**Calculated defect formation energy and density of states near the Fermi level of nitrogen interstitials**

The table below lists 10 nitrogen interstitials with their defect formation energy and density of states near the Fermi level, all calculated with PBE in SIESTA.

```
crystal  crystal structure                            defect  defect formation energy (eV)  DOS within 0.4 eV of the Fermi level (states/eV per atom)
NbV2N3               P-6m2  N interstitial, cell of 25 atoms                           4.5                                                      0.302
TiN              rock salt  N interstitial, cell of 33 atoms                           4.5                                                      0.393
ZrTiN2                R-3m  N interstitial, cell of 29 atoms                           3.6                                                      0.360
PtTe                  R-3m  N interstitial, cell of 29 atoms                           2.6                                                      0.468
AlPt                 P2_13  N interstitial, cell of 33 atoms                           2.5                                                      0.205
TaSi2               P6_222  N interstitial, cell of 28 atoms                           1.6                                                      0.275
FeSi2               P4/mmm  N interstitial, cell of 25 atoms                           1.2                                                      0.378
TiAl6W                C2/m  N interstitial, cell of 25 atoms                          -0.1                                                      0.358
SrIr2          cubic Laves  N interstitial, cell of 25 atoms                          -0.2                                                      0.828
Mg4InSb               R-3m  N interstitial, cell of 25 atoms                          -0.5                                                      0.230
```

For this set, knowing the defect formation energy tells you little about the density of states near the Fermi level. The N interstitial in AlPt sits at the low end with a density of states near the Fermi level of 0.205 states/eV per atom, and the N interstitial in SrIr2 at the high end with 0.828 states/eV per atom. The defect energies are for neutral defects, with atoms exchanged against the pure elements.